The table lists the band gap on the k-point mesh and maximum atomic spin moment of 12 crystals of space group P2/c that contain oxygen, calculated with r2SCAN in VASP. The geometries come from an earlier relaxation with PBE+U. Gaps under 0.1 eV are given as zero. The mean atomic mass follows from the formula alone and does not come from the calculations.

| crystal | mean atomic mass (u) | gap on the k-point mesh (eV) | max. spin moment of an atom (μB) |
|---|---|---|---|
| NaV2NiO7 | 27 | 0.26 | 0.94 |
| RbV2CrO7 | 32 | 1.53 | 2.83 |
| RbV2MnO7 | 32 | 0.41 | 3.71 |
| RbV2FeO7 | 32 | 1.44 | 4.09 |
| RbV2NiO7 | 33 | 0.38 | 0.94 |
| RbVMn2O7 | 33 | 0.11 | 2.58 |
| MnMoO4 | 36 | 1.55 | 4.46 |
| CsV2CrO7 | 36 | 1.54 | 2.84 |
| CsV2FeO7 | 37 | 1.43 | 4.09 |
| MnAgMo2O8 | 40 | 0.38 | 3.73 |
| NaFeW2O8 | 48 | 1.95 | 4.14 |
| VCoAg2O4 | 49 | 0.20 | 2.63 |

Crystals with a larger maximum atomic spin moment tend to have a larger band gap on the k-point mesh as well. The trend does not hold everywhere. Compared with CsV2CrO7, CsV2FeO7 has a larger maximum atomic spin moment (4.09 μB against 2.84 μB), but its band gap on the k-point mesh is smaller (1.43 eV against 1.54 eV). Grouping the table shows a mean maximum atomic spin moment of 2.74 μB among the 9 crystals that contain vanadium and of 4.11 μB among the remainder.